Below are the density, minimum optical phonon frequency, shear modulus and longitudinal speed of sound of 11 crystals of space group Cmmm. We calculated them with PET-OMat-S, using UPET.

```
crystal      density (g/cm³)  min. optical phonon at Γ (cm⁻¹)  shear modulus (GPa)  longitudinal speed of sound (km/s)
TaMo                  13.594                           159.91                63.63                                 4.7
Al4NiPt2Ru             9.973                            74.20                64.49                                 5.2
In3Ni2Au               9.456                            56.27                35.79                                 3.9
FeCoNi2                8.744                           120.82                85.81                                 5.8
Fe7Co                  8.169                            55.63                81.99                                 5.5
In3Ni2Ag               8.153                            61.22                34.63                                 4.0
In3Ni2Cu               8.098                            58.38                40.10                                 4.2
Mn3Co2RuGe6            7.564                          −113.28                85.22                                 5.8
VWSi4                  7.200                           174.50               140.92                                 7.2
YInN2                  6.910                            97.88                83.85                                 6.2
Nb3MoO8                5.603                            88.29                78.39                                 7.3
```

Compare the shear modulus with the longitudinal speed of sound. In most cases the crystal whose shear modulus is higher also has the higher longitudinal speed of sound. Compare FeCoNi2 and Nb3MoO8. FeCoNi2 has the higher shear modulus, 85.81 GPa against 78.39 GPa. But its longitudinal speed of sound, 5.8 km/s, is lower than the 7.3 km/s of Nb3MoO8. For the 5 crystals that contain nickel, the longitudinal speed of sound averages 4.6 km/s. For all the others it averages 6.1 km/s. Some frequencies in the table are negative. By convention these are imaginary frequencies. Where one appears, the structure is not stable in this form.